# Crystals of space group P4mm, computed volume per atom and density

This table holds calculated volume per atom and density for 8 crystals of space group P4mm. The calculations used PBE as implemented in the unnamed code. Unlike the other columns, the mean atomic mass follows directly from the formula.

```
crystal    volume per atom (Å³)  density (g/cm³)  mean atomic mass (u)
Na3YbGeSe                  29.9              3.6                    66
Nb3ReTe                    21.8              9.0                   119
K2Ru2B                     20.3              4.8                    58
CrSiS                      13.7              4.5                    37
B5P                        13.5              1.7                    14
AlH6                       13.3              0.6                     5
AlFe3B                     13.0              5.2                    41
MgCd3O                     25.6              4.9                    76
```

- The highest density belongs to Nb3ReTe, at 9.0 g/cm³. The lowest density belongs to AlH6, at 0.6 g/cm³.
- Where the mean atomic mass is higher, the density is usually higher too.
- Na3YbGeSe runs against this: its mean atomic mass is higher than that of AlFe3B (66 u against 41 u), yet its density is lower (3.6 g/cm³ against 5.2 g/cm³).
- Na3YbGeSe is the less dense of the two although its atoms are heavier. The reason is the volume per atom: 29.9 Å³ for Na3YbGeSe against 13.0 Å³ for AlFe3B.